# Table of mean nearest-neighbour distance, formation energy and density for crystals that contain germanium

The following values of mean nearest-neighbour distance, formation energy and density were obtained from RPBE calculations in VASP for 11 crystals that contain germanium.

```
crystal              mean nearest-neighbour distance (Å)  formation energy (eV/atom)  density (g/cm³)
Ni3Pt3SiGe2 (Pm)                                  2.4068                       -0.41             12.2
ZrHfGeSnO8 (I-4)                                  1.9599                       -2.33              7.1
Ni4Si3Ge (R3)                                     2.3985                       -0.30              6.6
ZrHfSiGeO8 (I-4)                                  1.8153                       -2.61              6.5
ZrTi2VSi2Ge2 (Pmmm)                               2.6171                       -0.37              5.6
Ni2PdSi4Ge (Pm)                                   2.3631                       -0.14              5.5
SiGeSn2 (P3m1)                                    2.6759                        0.11              4.7
MgGeO3 (R-3)                                      1.9456                       -1.95              4.6
Si3Ge3Sn2 (P3m1)                                  2.5254                        0.14              4.3
Ge2B13 (R-3m)                                     1.8138                        0.33              3.3
Si22GeSn (P1)                                     2.3851                        0.03              2.6
```

The density ranges from 2.6 g/cm³ for Si22GeSn to 12.2 g/cm³ for Ni3Pt3SiGe2. Crystals with a higher density tend to have a lower formation energy. One exception concerns Ni3Pt3SiGe2 and ZrHfSiGeO8. The density is higher for Ni3Pt3SiGe2 (12.2 g/cm³) than for ZrHfSiGeO8 (6.5 g/cm³), while the formation energy of Ni3Pt3SiGe2, at -0.41 eV/atom, is higher than that of ZrHfSiGeO8, at -2.61 eV/atom. For Ni4Si3Ge and ZrHfSiGeO8, the density is nearly equal (6.6 g/cm³ and 6.5 g/cm³), while the formation energy differs markedly (-0.30 eV/atom and -2.61 eV/atom).